# Calculated Young's modulus and elastic constant C11 of crystals of space group Pm-3m that contain carbon

I calculated the Young's modulus and elastic constant C11 for 16 crystals of space group Pm-3m that contain carbon with MACE-MPA-0, using MACE 0.3.16, and list the results below.

| crystal | Young's modulus (GPa) | C11 (GPa) |
|---|---|---|
| V3WC4 | 444.9 | 699.4 |
| Hf3WC4 | 525.1 | 643.7 |
| Ti4C3N | 506.9 | 610.6 |
| Hf4C3N | 524.4 | 609.8 |
| Zr4C3N | 461.0 | 536.5 |
| AlCo3C | 259.6 | 419.0 |
| AlFe3C | 300.0 | 400.7 |
| ZnCo3C | 238.8 | 369.1 |
| Ta4C | 142.9 | 324.9 |
| Co3HgC | 213.4 | 310.7 |
| Mn3AlC | 245.3 | 299.2 |
| Ti3AuC | 193.0 | 296.7 |
| Ni3PbC | 114.2 | 231.9 |
| Ti3InC | 190.1 | 210.3 |
| Sc3InC | 194.4 | 195.7 |
| La3InC | 73.1 | 89.8 |

The Young's modulus ranges from 73.1 GPa for La3InC to 525.1 GPa for Hf3WC4. Where the Young's modulus is higher, the elastic constant C11 tends to be higher too. The tendency does not hold for Hf4C3N and V3WC4. Although Hf4C3N has the higher Young's modulus, 524.4 GPa compared with 444.9 GPa, its elastic constant C11 of 609.8 GPa is lower than the 699.4 GPa of V3WC4.